**Computed outward shift of the neighbours, defect formation energy and gap between filled and empty levels of point defects in crystals that contain germanium**

Listed are 12 point defects in crystals that contain germanium with their outward shift of the neighbours, defect formation energy and gap between filled and empty levels, as calculated in the unnamed code with r2SCAN.

| crystal | crystal structure | defect | mean outward shift of neighbours (Å) | defect formation energy (eV) | gap between filled and empty levels (eV) |
|---|---|---|---|---|---|
| InAgGeSe4 | I-4 | In vacancy, cell of 34 atoms | -0.7 | 3.70 | 0.50 |
| Si5Ge4Sn | Imm2 | Si vacancy (site 4 of 5), cell of 49 atoms | -0.6 | 1.02 | 0.11 |
| Si5Ge7Sn2 | Imm2 | Ge-on-Sn antisite, cell of 28 atoms | -0.1 | -0.18 | 0.38 |
| Al2Ga2GeO8 | C2/m | O vacancy (next to 1 Al and 2 Ga), cell of 38 atoms | -0.1 | 4.28 | 3.95 |
| Si3GeO8 | Cmmm | Si-on-Ge antisite, cell of 48 atoms | -0.1 | -3.25 | 5.00 |
| Hf2GeSnO8 | Immm | O vacancy (next to 1 Ge, 1 Hf and 1 Sn), cell of 35 atoms | 0.0 | 4.73 | 1.68 |
| TiPtGe | half-Heusler | Ti-on-Pt antisite, cell of 48 atoms | 0.0 | 4.28 | 0.00 |
| Si7Ge8Sn | F-43m | Ge-on-Si antisite (site 1 of 2), cell of 32 atoms | 0.0 | -0.02 | 0.59 |
| IrGeP | Pmn2_1 | Ge-on-P antisite, cell of 24 atoms | 0.1 | 1.21 | 0.00 |
| SiGe3Sn2N8 | R3m | Sn-on-Ge antisite, cell of 28 atoms | 0.1 | 0.74 | 1.87 |
| SiGe2Sn | P-4m2 | Sn-on-Ge antisite, cell of 32 atoms | 0.1 | 0.30 | 0.21 |
| CuAgHgGeTe4 | I-4 | Te-on-Ge antisite, cell of 32 atoms | 0.3 | 1.46 | 0.00 |

The data gave no sign of a clear link between gap between filled and empty levels and defect formation energy. In defect formation energy, the table spanned -3.25 eV (the Si-on-Ge antisite in Si3GeO8) to 4.73 eV (the O vacancy in Hf2GeSnO8). A mean defect formation energy of -0.23 eV was found for the 6 crystals that contain silicon, and of 3.28 eV for the others.

The energies listed are for neutral defects, where atoms were exchanged with the pure elements.